The distance to the site's neighbours, change in volume per atom and gap between filled and empty levels of point defects in crystals that contain oxygen

The table below collects the distance to the site's neighbours, change in volume per atom and gap between filled and empty levels of 9 point defects in crystals that contain oxygen, all of them calculated with PBEsol in the unnamed code.

| crystal | crystal structure | defect | mean distance to neighbours (Å) | change in volume (%) | gap between filled and empty levels (eV) |
|---|---|---|---|---|---|
| Sr2TaAlO6 | Fm-3m | Se-doped, cell of 40 atoms | 2.3366 | 5.7 | 3.0 |
| In2Si2O7 | C2/m | As-doped, cell of 44 atoms | 2.2308 | 3.4 | 0.6 |
| MgO | rock salt | 6.25% Nb | 2.2150 | 2.2 | 0.3 |
| MgZn7O8 | P3m1 | F-doped, cell of 48 atoms | 2.1717 | 1.3 | 0.0 |
| BaNiO3 | P6_3mc | Pd-doped, cell of 30 atoms | 1.9951 | 2.3 | 1.1 |
| LiNbO3 | R3c | V-doped, cell of 40 atoms | 1.9274 | −1.2 | 2.9 |
| WMoO6 | P4cc | V-doped, cell of 32 atoms | 1.8230 | 2.0 | 0.0 |
| Ni2SiO4 | spinel | N-doped, cell of 28 atoms | 1.7694 | −0.3 | 0.0 |
| ZrSiO4 | I4_1/amd | B-doped, cell of 48 atoms | 1.4839 | −1.3 | 0.1 |

Among these crystals the distance to the site's neighbours is largest for Se-doped Sr2TaAlO6, at 2.3366 Å, and smallest for B-doped ZrSiO4, at 1.4839 Å. A tendency can be seen between the two properties, in that a larger distance to the site's neighbours usually comes with a larger change in volume per atom. Compare MgO with 6.25% Nb and Pd-doped BaNiO3. Although the distance to the site's neighbours of MgO with 6.25% Nb is larger (2.2150 Å against 1.9951 Å), its change in volume per atom (2.2 %) is smaller than the 2.3 % of Pd-doped BaNiO3.